### On the band gaps of crystals of three elements

For 12 crystals of three elements, the band gaps were computed with ABINIT using G0W0@LDA. The values are collected in the table below. The structures used here are those obtained from a preceding relaxation with PBE. As for the mean atomic mass, it follows from the formula alone and is not a product of the calculations.

| crystal | mean atomic mass (u) | band gap (eV) |
|---|---|---|
| BaMg2Sb2 (P-3m1) | 85.9 | 1.370 |
| Ga2AsP (P-4m2) | 61.3 | 1.299 |
| Ga2InP3 (P3m1) | 57.9 | 1.355 |
| Al2InSb3 (P3m1) | 89.0 | 0.787 |
| CaMg2Sb2 (P-3m1) | 66.4 | 1.433 |
| HfSiO4 (Cmmm) | 45.1 | 3.977 |
| NaBiTe2 (P3m1) | 121.8 | 1.323 |
| Na3ICl2 (P-3m1) | 44.5 | 5.006 |
| CaTiO3 (P4mm) | 27.2 | 4.283 |
| Sc2GaN3 (P-3m1) | 33.6 | 1.954 |
| KMgAs (P4/nmm) | 46.1 | 1.673 |
| Zn2SeS (P-4m2) | 60.4 | 2.258 |

The table shows a general tendency for the band gap to decrease with increasing mean atomic mass, even if individual crystals depart from it. A comparison of BaMg2Sb2 with Ga2AsP runs the other way. With 85.9 u against 61.3 u, the mean atomic mass of BaMg2Sb2 is higher, while its band gap, 1.370 eV against 1.299 eV, is larger. Averaged over the 3 crystals that contain antimony, the band gap is 1.197 eV, whereas the others average 2.570 eV.